For 8 crystals that contain selenium, the band gaps were calculated with rev-vdW-DF2, using CP2K 2026.2, and are collected in the following table. The calculations were done on structures that had previously been relaxed with PBE+D3(BJ). No calculation was needed for the mean atomic mass, since it follows from the formula.

```
crystal	band gap (eV)	mean atomic mass (u)
Zr3Se4S2 (P-3m1)	0.15	73
TiMoSe3S (P3m1)	0.00	69
Mo5Te3Se7 (Cm)	0.68	94
ZrPtSe4 (P2/m)	0.00	100
Nb3TeSe5 (Cm)	0.00	89
WSe3 (P4/ncc)	0.30	105
Re2Se3S (P3m1)	0.00	107
Sn3Se5S (P3m1)	0.38	87
```

Within this table, the mean atomic mass gives no clear indication of the band gap.